Mean nearest-neighbour distance and formation energy of crystals that contain lithium

The table holds calculated mean nearest-neighbour distance and formation energy for 15 crystals that contain lithium. The method was PET-OMat-S, and the program was UPET.

| crystal | mean nearest-neighbour distance (Å) | formation energy (eV/atom) |
|---|---|---|
| LiNb (CsCl type) | 2.711 | 0.6120 |
| LiSi2 (I4/mcm) | 2.429 | 0.2883 |
| Li3VTe4 (Pm-3m) | 2.987 | 0.0265 |
| LiIn2 (CdI2 type) | 3.017 | -0.1870 |
| Na2LiSn (P6_3/mmc) | 3.115 | -0.1913 |
| Li2CuPb (F-43m) | 2.794 | -0.2119 |
| Li2CdPb (F-43m) | 3.034 | -0.2265 |
| Li2InAg (F-43m) | 2.855 | -0.3118 |
| Li5InP (P4/mmm) | 2.607 | -0.4168 |
| NaLiBi2Te4 (Pmma) | 3.106 | -0.4782 |
| LiLaW2Se8 (I-4) | 2.464 | -0.5981 |
| Li4ScNbN4 (P2/m) | 2.050 | -1.0320 |
| Li2CuBr3 (P-3m1) | 2.719 | -1.1509 |
| LiYTe2 (R-3m) | 3.056 | -1.3208 |
| Li2NiCl4 (Cmmm) | 2.457 | -1.4720 |

The mean nearest-neighbour distance and the formation energy show no clear relation in this table. Of all the crystals, LiNb has the highest formation energy. It is 0.6120 eV/atom. At the other end stands Li2NiCl4, with -1.4720 eV/atom.